Calculations with rVV10 in the unnamed plane-wave code give the mean nearest-neighbour distance, Debye temperature and bulk modulus of 6 crystals that contain arsenic, collected in the table.

| crystal | mean nearest-neighbour distance (Å) | elastic Debye temperature (K) | bulk modulus (GPa) |
|---|---|---|---|
| ZnAl2SiAs4 (I-42m) | 2.4374 | 366 | 65 |
| PbAs2Te2S2 (R-3m) | 2.8606 | 219 | 40 |
| As4Te4SeS (P2/m) | 2.8387 | 220 | 38 |
| ZnAlGaSiAs4 (I-4) | 2.4394 | 350 | 63 |
| BiSbAs2O8 (Pm) | 1.7919 | 292 | 47 |
| ZnGa2SiAs4 (I-42m) | 2.4417 | 335 | 62 |

A higher Debye temperature mostly goes with a higher bulk modulus. As4Te4SeS departs from this trend: its Debye temperature of 220 K exceeds the 219 K of PbAs2Te2S2, yet its bulk modulus of 38 GPa is lower than the 40 GPa of PbAs2Te2S2.